Below are 9 point defects in crystals that contain germanium. For each, the table gives maximum gap near the Fermi level, outward shift of the neighbours, defect formation energy and maximum shift of a host atom as calculated with PBE in GPAW 26.7.0.

| crystal | crystal structure | defect | max. gap near the Fermi level (eV) | mean outward shift of neighbours (Å) | defect formation energy (eV) | max. shift of a host atom (Å) |
|---|---|---|---|---|---|---|
| GeSnO4 | Cmmm | O vacancy (next to 2 Ge and 1 Sn), cell of 23 atoms | 1.50 | −0.173 | 3.6 | 0.760 |
| Si2Ge | Pm | Si vacancy (site 6 of 8), cell of 23 atoms | 0.43 | 0.340 | 2.5 | 0.729 |
| MgGeP2 | I-42d | P vacancy, cell of 31 atoms | 0.79 | −0.048 | 2.1 | 0.238 |
| Si7Ge | Cm | Ge-on-Si antisite (site 7 of 7), cell of 32 atoms | 0.36 | 0.037 | −0.2 | 0.047 |
| TiPtGe | half-Heusler | Pt-on-Ti antisite, cell of 24 atoms | 0.20 | 0.045 | 3.8 | 0.045 |
| Ge2SnN4 | Imma | N vacancy (next to 3 Ge and 1 Sn), cell of 27 atoms | 0.39 | 0.013 | 1.3 | 0.134 |
| Si3Ge5 | Cm | Si-on-Ge antisite (site 7 of 10), cell of 32 atoms | 0.28 | −0.039 | 0.0 | 0.050 |
| SiGe5N8 | Pm | Si-on-Ge antisite (site 5 of 5), cell of 28 atoms | 2.21 | −0.086 | −2.2 | 0.093 |
| GeS2 | – | Ge-on-S antisite, sheet, cell of 36 atoms | 1.27 | −0.016 | 1.5 | 0.506 |

For outward shift of the neighbours, the top value is 0.340 Å, for the Si vacancy in Si2Ge. The bottom value is −0.173 Å, for the O vacancy in GeSnO4. A larger outward shift of the neighbours mostly goes with a smaller maximum gap near the Fermi level in this table. The Si vacancy in Si2Ge goes against this: its outward shift of the neighbours is larger than that of the Si-on-Ge antisite in Si3Ge5 (0.340 Å against −0.039 Å), yet its maximum gap near the Fermi level is larger (0.43 eV against 0.28 eV). All defects are neutral. Energies refer to exchange of atoms with the pure elements.